Crystals of space group Pc: band gap and volume per atom

The table below covers 7 crystals of space group Pc. The band gap and volume per atom in it were calculated with r2SCAN+D3(BJ), using VASP.

| crystal | band gap (eV) | volume per atom (Å³) |
|---|---|---|
| GaSeBr7 | 2.407 | 33.7 |
| SnSeS | 1.776 | 29.5 |
| GeSeS | 1.860 | 26.1 |
| Sn2Se3S | 1.031 | 25.5 |
| As4SeS | 0.000 | 22.1 |
| As4SeO | 0.000 | 20.3 |
| TaNbS4 | 0.000 | 19.4 |

There's a tendency here. Where the band gap is larger, the volume per atom is usually larger as well. If you compare GeSeS with SnSeS, it goes against the trend. GeSeS has the larger band gap (1.860 eV against 1.776 eV), and still its volume per atom (26.1 Å³) is smaller than that of SnSeS (29.5 Å³). For volume per atom, the two ends are GaSeBr7 at 33.7 Å³ and TaNbS4 at 19.4 Å³.